Calculations with PBEsol in VASP 6.6.1 gave the degree of spin polarisation near the Fermi level, maximum atomic spin moment and density of states near the Fermi level shown here for 8 crystals of four elements. Structures: relaxed with PBE prior to the calculations reported here. Mean atomic masses are taken from the formulas, not from the calculations.

```
crystal     structure  degree of spin polarisation (%)  max. spin moment of an atom (μB)  mean atomic mass (u)  DOS within 0.2 eV of the Fermi level (states/eV per atom)
HfCoNiSi2       I-4m2                              1.9                             0.462                  70.5                                                       0.64
Mn2GaCoN       P4/mmm                              5.7                             1.465                  50.5                                                       0.86
CrBiPO         P4/nmm                             17.1                             2.132                  77.0                                                       0.38
TiRuPb2O6      P4/mmm                             20.3                             0.486                  65.9                                                       0.37
TaV2MoS6           R3                             47.4                             1.364                  57.1                                                       0.63
SrFeC2N        P4/mmm                             47.6                             0.412                  36.3                                                       0.80
Mn2CoAgSb2        R3m                             70.4                             3.808                  86.7                                                       0.34
LaCrSO2        P4/mmm                             89.8                             2.649                  51.0                                                       0.38
```

- Crystals with a higher density of states near the Fermi level tend to have a lower mean atomic mass.
- Against the trend, HfCoNiSi2, although its density of states near the Fermi level (0.64 states/eV per atom) is higher than that of LaCrSO2 (0.38 states/eV per atom), has a mean atomic mass of 70.5 u, which is higher than the 51.0 u of LaCrSO2.
- Averaged over the 3 crystals that contain oxygen, the density of states near the Fermi level is 0.38 states/eV per atom. Over the others it is 0.65 states/eV per atom.
- Across the table, the density of states near the Fermi level ranges from 0.34 states/eV per atom for Mn2CoAgSb2 to 0.86 states/eV per atom for Mn2GaCoN.